Calculated maximum shift of a host atom, defect formation energy and maximum gap near the Fermi level of point defects in crystals that contain lithium

This table gives the maximum shift of a host atom, defect formation energy and maximum gap near the Fermi level of 6 point defects in crystals that contain lithium. All values were calculated with r2SCAN+D3(BJ) using the unnamed plane-wave code.

| crystal | crystal structure | defect | max. shift of a host atom (Å) | defect formation energy (eV) | max. gap near the Fermi level (eV) |
|---|---|---|---|---|---|
| LiTaO3 | R3c | Li interstitial, cell of 41 atoms | 0.45 | -0.1 | 4.08 |
| Li2In2SeS3 | C2 | Se-on-S antisite (site 2 of 2), cell of 48 atoms | 0.14 | 0.3 | 2.54 |
| NaLi3H4 | Pm-3m | Na vacancy, cell of 31 atoms | 0.11 | 3.4 | 4.10 |
| NaLiAl2Se4 | C222_1 | Na vacancy, cell of 31 atoms | 0.40 | 3.5 | 3.27 |
| LiHO | P4/nmm | Li vacancy, cell of 47 atoms | 0.38 | 5.5 | 5.02 |
| NaLiNb2O6 | R3 | O vacancy (3-fold site), cell of 39 atoms | 0.18 | 6.4 | 3.09 |

The Li interstitial in LiTaO3 has the largest maximum shift of a host atom in the table, at 0.45 Å, while the smallest maximum shift of a host atom, 0.11 Å, belongs to the Na vacancy in NaLi3H4. In this table I see no clear relation between the maximum shift of a host atom and the maximum gap near the Fermi level.

The defects are neutral, and their energies are for atoms exchanged with the pure elements.